### Computed density of states near the Fermi level and Fermi velocity across crystals that contain aluminium

Here are 7 crystals that contain aluminium with their density of states near the Fermi level and Fermi velocity. Every value was computed with PW91, and the runs were done in VASP. Structural relaxation was done in a separate step with PBE, ahead of these calculations.

```
crystal,structure,DOS within 0.2 eV of the Fermi level (states/eV per atom),mean Fermi velocity (×10⁵ m/s)
AlNiWMo,F-43m,0.85,3.041
TaAl2Ni,I-4m2,0.78,3.223
TiAlCu2,P4mm,0.65,3.599
AlNi,Pmmn,0.59,4.465
AlNi,CsCl type,0.42,7.015
Al2Pt,antifluorite,0.40,9.861
AlIn,P4/mmm,0.43,14.451
```

On the whole, the density of states near the Fermi level and the Fermi velocity run against each other: where the density of states near the Fermi level is higher, the Fermi velocity tends to be lower. An exception to this trend shows up with AlIn and AlNi (CsCl type). Although AlIn has the higher density of states near the Fermi level of the two (0.43 states/eV per atom against 0.42 states/eV per atom), its Fermi velocity is higher, at 14.451 ×10⁵ m/s against 7.015 ×10⁵ m/s. Splitting the table helps here: crystals that contain nickel (4 of them) average 0.66 states/eV per atom in density of states near the Fermi level, the remaining ones 0.49 states/eV per atom.